Table of density, maximum zone-centre phonon frequency without LO shift and elastic constant C13 for crystals that contain tin

Calculations with SevenNet-l3i5 in SevenNet gave density, maximum zone-centre phonon frequency without LO shift and elastic constant C13 for 16 crystals that contain tin, as tabulated below. The mean atomic mass needs no calculation. It is fixed by the formula.

| crystal | structure | density (g/cm³) | max. phonon at Γ, no LO shift (cm⁻¹) | C13 (GPa) | mean atomic mass (u) |
|---|---|---|---|---|---|
| Zn5SnTe6 | P3m1 | 5.3 | 181 | 25 | 101 |
| BaSn2PbSe6 | P4/mmm | 6.0 | 236 | 30 | 106 |
| HgSnPb4Se6 | P-3m1 | 7.8 | 156 | 40 | 135 |
| NiAuSn4 | P4/mmm | 8.5 | 114 | 45 | 122 |
| AuPdSn4 | P4/mmm | 8.6 | 104 | 50 | 130 |
| TaGe3Sn4 | P3m1 | 6.1 | 225 | 50 | 109 |
| Zr10AlCd6Sn | P-31m | 7.3 | 242 | 63 | 96 |
| Co5Au4Sn3 | P3m1 | 12.1 | 217 | 73 | 120 |
| Mo2GeSn | P3m1 | 7.7 | 264 | 79 | 96 |
| Ba2RuSnO6 | P4/mmm | 6.9 | 647 | 92 | 59 |
| PtSi5SnC5 | P3m1 | 5.6 | 825 | 102 | 43 |
| Ni4SiSn | P-6m2 | 8.5 | 301 | 104 | 64 |
| Co3Cu3Sn2 | R-3m | 9.3 | 236 | 115 | 76 |
| Ni3PtSiSn | P3m1 | 10.5 | 374 | 127 | 86 |
| BaRu2SnO6 | P4/mmm | 7.1 | 575 | 137 | 55 |
| Cu2SiSnO4 | P-3m1 | 5.6 | 644 | 156 | 42 |

Of all entries, Cu2SiSnO4 shows the highest elastic constant C13 and Zn5SnTe6 the lowest: 156 GPa against 25 GPa. Elastic constant C13 generally runs against mean atomic mass: crystals whose mean atomic mass is higher mostly have a lower elastic constant C13. Compare AuPdSn4 and Zn5SnTe6: AuPdSn4 has the higher mean atomic mass (130 u, 101 u), yet its elastic constant C13 of 50 GPa is higher than that of Zn5SnTe6, 25 GPa. Not every crystal here is known to be makeable, since calculations of this kind do not show that. Some exist only on paper.